Electron affinity, ionisation energy and minimum direct gap of sheets that contain selenium

This screening covered 15 sheets that contain selenium. Their electron affinity, ionisation energy and minimum direct gap were computed with PBE0@PBE in GPAW 26.7.0 and are collected in the table. Before these calculations, all structures were relaxed with a different method, PBE+D3(BJ).

| crystal | form | electron affinity (eV) | ionisation energy (eV) | minimum direct gap (eV) |
|---|---|---|---|---|
| MoSeS | 2 layers | 3.055 | 5.128 | 2.81 |
| WSe2 | 3 layers | 3.223 | 5.394 | 2.88 |
| WMoSe4 | 4 layers | 3.375 | 5.409 | 2.33 |
| InSe | single layer | 3.813 | 6.818 | 3.06 |
| As2Se3 | 4 layers | 4.044 | 5.697 | 1.72 |
| Zr2HfSe6 | single layer | 4.374 | 6.280 | 2.87 |
| Hf2Se3S | single layer | 4.406 | 6.409 | 2.10 |
| ZrHf2Se4S2 | single layer | 4.409 | 6.446 | 2.21 |
| HfSe2 | 5 layers | 4.472 | 6.246 | 3.01 |
| Sb2Se3 | turned 180°, Se over a deeper Se | 4.492 | 5.433 | 1.01 |
| ZrHf2Se6 | 4 layers | 4.516 | 6.242 | 2.68 |
| Zr2Se3S | single layer | 4.520 | 6.476 | 2.05 |
| Bi2Se3 | single layer | 4.549 | 6.624 | 2.35 |
| Sn2SeS3 | 3 layers | 4.706 | 7.294 | 2.65 |
| Hf2SnSe3S3 | single layer | 4.836 | 6.749 | 2.39 |

The ionisation energy ranges from 5.128 eV for MoSeS to 7.294 eV for Sn2SeS3. In this set, a larger electron affinity generally comes with a higher ionisation energy, although the relation is not strict. The rule does not hold for every pair. Although ZrHf2Se6 has the larger electron affinity (4.516 eV, compared with 3.813 eV for InSe), its ionisation energy of 6.242 eV is lower than the 6.818 eV of InSe. The same kind of exception appears for Sb2Se3 and Zr2HfSe6. With 4.492 eV, Sb2Se3 has a larger electron affinity than Zr2HfSe6, which has 4.374 eV. Even so, the ionisation energy of Sb2Se3 (5.433 eV) is lower than that of Zr2HfSe6 (6.280 eV).